Numerical results for films that contain indium: electron affinity and minimum direct gap

The following table holds the electron affinity and minimum direct gap of 16 films that contain indium. The values come from calculations in GPAW 26.7.0 with PBE. Before these calculations, all structures had been relaxed with r2SCAN.

```
crystal,crystal structure,film,electron affinity (eV),minimum direct gap (eV)
InCl(001),Cmcm,11.2 Å,3.281,1.92
AlGaInAs3(11-20),P3m1,4.1 Å,3.422,1.89
AlInP2(100),Pmn2_1,4.0 Å,3.510,2.29
In2SbP(11-20),P3m1,8.9 Å,3.715,1.11
InP(11-20),wurtzite,8.4 Å,3.745,1.59
AlInSbP(11-20),R3m,8.5 Å,3.929,1.17
InAs(110),zinc blende,12.9 Å,4.117,0.63
AlGaIn2P4(010),Cm,10.1 Å,4.129,1.47
In3AsPN(010),Cm,8.1 Å,4.135,0.97
InSb(10-10),wurtzite,15.9 Å,4.137,0.37
InAlN2(010),Pna2_1,10.0 Å,4.189,1.27
In3SbP2(010),Imm2,19.3 Å,4.250,0.33
In3As2N(100),I-4m2,4.1 Å,4.252,0.30
CuInS2(110),I-42d,9.7 Å,4.418,0.67
InN(10-10),wurtzite,9.3 Å,4.704,0.41
Al2InAs3(11-20),P3m1,6.2 Å,4.752,0.61
```

The electron affinity ranges from 3.281 eV for InCl(001) to 4.752 eV for Al2InAs3(11-20). Ordering the crystals by minimum direct gap shows that the electron affinity is generally smaller where the minimum direct gap is larger. InAlN2(010) and InAs(110) depart from this tendency. The minimum direct gap of InAlN2(010) is larger (1.27 eV against 0.63 eV), but its electron affinity is larger (4.189 eV against 4.117 eV). A further exception concerns CuInS2(110) and InSb(10-10): CuInS2(110) has the larger minimum direct gap (0.67 eV against 0.37 eV), yet its electron affinity is larger (4.418 eV against 4.137 eV).